Computed values for zinc interstitials: maximum gap near the Fermi level and maximum shift of a host atom

We look at 17 zinc interstitials in this table. The columns hold the maximum gap near the Fermi level and maximum shift of a host atom. Every value was calculated with VASP 6.6.1 using PBEsol.

```
crystal	crystal structure	defect	max. gap near the Fermi level (eV)	max. shift of a host atom (Å)
MgZn4CdO6	Pmm2	Zn interstitial, cell of 25 atoms	0.288	1.018
MgZn3Te4	I-42m	Zn interstitial, cell of 33 atoms	0.325	0.088
ZnO	wurtzite	Zn interstitial, cell of 37 atoms	0.341	0.214
Mg2Zn2CdO5	R3m	Zn interstitial, cell of 31 atoms	0.417	2.244
ZnSe	zinc blende	Zn interstitial, cell of 33 atoms	0.601	0.103
ZnCd3Se4	P-43m	Zn interstitial, cell of 33 atoms	0.645	0.153
ZnIn4CdO8	F-43m	Zn interstitial, cell of 29 atoms	0.674	1.335
MgZn2CdO4	Cm	Zn interstitial, cell of 33 atoms	0.691	1.165
MgSc4ZnS8	F-43m	Zn interstitial, cell of 29 atoms	0.760	2.183
Zn4TeSe2S	P-42m	Zn interstitial, cell of 33 atoms	0.858	0.131
InGaZnO4	R3m	Zn interstitial, cell of 29 atoms	0.859	0.750
Zn3Cd2S5	R3m	Zn interstitial, cell of 31 atoms	0.978	0.125
Mg2Zn3S5	R3m	Zn interstitial, cell of 31 atoms	1.154	0.136
HfZn4SiO8	I-4	Zn interstitial, cell of 29 atoms	1.386	1.203
ScZnInO4	R3m	Zn interstitial, cell of 29 atoms	1.388	1.233
Ba2ZnO3	C2/c	Zn interstitial, cell of 25 atoms	1.706	0.496
MgZnGe2O6	R3	Zn interstitial, cell of 41 atoms	1.991	0.387
```

In this table, knowing the maximum shift of a host atom of a crystal tells you little about its maximum gap near the Fermi level. The two are not clearly linked. Which crystal has the largest maximum gap near the Fermi level? It is the Zn interstitial in MgZnGe2O6, at 1.991 eV. The smallest belongs to the Zn interstitial in MgZn4CdO6, at 0.288 eV.